Calculated density, mean nearest-neighbour distance and formation energy of crystals of space group F-43m that contain tin

For 7 crystals of space group F-43m that contain tin, the table gives the density, mean nearest-neighbour distance and formation energy as we calculate them with PBE, using the unnamed plane-wave code.

```json
[
  {"crystal": "BaNaSnBiO6", "density (g/cm³)": 6.582, "mean nearest-neighbour distance (Å)": 2.26, "formation energy (eV/atom)": -1.563},
  {"crystal": "NiCu2Sn", "density (g/cm³)": 9.043, "mean nearest-neighbour distance (Å)": 2.63, "formation energy (eV/atom)": -0.030},
  {"crystal": "BaSrHfSnO6", "density (g/cm³)": 7.139, "mean nearest-neighbour distance (Å)": 2.25, "formation energy (eV/atom)": -2.751},
  {"crystal": "NiCuAgSn", "density (g/cm³)": 9.376, "mean nearest-neighbour distance (Å)": 2.72, "formation energy (eV/atom)": 0.016},
  {"crystal": "GeSn14C", "density (g/cm³)": 5.509, "mean nearest-neighbour distance (Å)": 2.64, "formation energy (eV/atom)": 0.221},
  {"crystal": "BaHfTiSnO6", "density (g/cm³)": 7.082, "mean nearest-neighbour distance (Å)": 2.18, "formation energy (eV/atom)": -2.738},
  {"crystal": "BaSrZrSnO6", "density (g/cm³)": 6.086, "mean nearest-neighbour distance (Å)": 2.25, "formation energy (eV/atom)": -2.734}
]
```

As a tendency, the table pairs a higher formation energy with a larger mean nearest-neighbour distance. The tendency does not hold for GeSn14C and NiCuAgSn. Although GeSn14C has the higher formation energy of the two, 0.221 eV/atom against 0.016 eV/atom, its mean nearest-neighbour distance of 2.64 Å is smaller than the 2.72 Å of NiCuAgSn. NiCuAgSn has the largest mean nearest-neighbour distance in the table, 2.72 Å, and BaHfTiSnO6 has the smallest mean nearest-neighbour distance, 2.18 Å.